For this table I ran VASP 6.6.1 with HSE03 on 9 crystals that contain molybdenum and took their band gaps from the output. All structures had been relaxed with rev-vdW-DF2 first, and I used them as they were. The mean atomic mass is not something I calculated. It follows directly from the formula.

| crystal | structure | band gap (eV) | mean atomic mass (u) |
|---|---|---|---|
| MoTe2 | CdI2 type | 0.0 | 117.0 |
| WMo3Te6Se2 | Pm | 1.0 | 116.3 |
| WMo3Te5Se3 | P3m1 | 0.4 | 112.2 |
| TiMoTe4 | P-6m2 | 0.0 | 109.0 |
| WMo3Te6S2 | Pm | 0.9 | 108.5 |
| MoSe2 | CdI2 type | 0.0 | 84.6 |
| Mo2TeSeS2 | P3m1 | 0.7 | 77.1 |
| W3MoS8 | Pmm2 | 1.3 | 75.3 |
| TiMoSe2S2 | P-6m2 | 0.0 | 61.0 |

In this table, mean atomic mass does not follow band gap in any consistent direction.